The table lists the band gap on the k-point mesh, formation energy and volume per atom of 7 crystals of four elements, calculated with PBE+U in VASP. A gap below 0.1 eV counts as zero.

| crystal | gap on the k-point mesh (eV) | formation energy (eV/atom) | volume per atom (Å³) |
|---|---|---|---|
| Nd3GdAl4O12 (Pm) | 4.3 | -3.68 | 10.8 |
| Li4MnTe3O12 (P2) | 0.7 | -1.84 | 11.4 |
| LiV3O2F6 (P2_1/c) | 1.6 | -3.06 | 11.4 |
| SrCrSi2O7 (Cmcm) | 0.9 | -2.94 | 12.8 |
| Rb2KMnF6 (I4/mmm) | 1.8 | -2.99 | 18.5 |
| Gd3Au6PtB2 (R-3m) | 0.0 | -0.29 | 18.6 |
| CsVSe2O8 (P321) | 1.9 | -1.62 | 18.9 |

Crystals with a larger volume per atom tend to have a higher formation energy as well. Rb2KMnF6 runs against this trend: its volume per atom is larger than that of Li4MnTe3O12 (18.5 Å³ against 11.4 Å³), yet its formation energy is lower (-2.99 eV/atom against -1.84 eV/atom). Rb2KMnF6 and Gd3Au6PtB2 have nearly the same volume per atom, 18.5 Å³ and 18.6 Å³, but their formation energy differs clearly, -2.99 eV/atom against -0.29 eV/atom. The largest volume per atom in the table belongs to CsVSe2O8 (18.9 Å³), the smallest volume per atom to Nd3GdAl4O12 (10.8 Å³).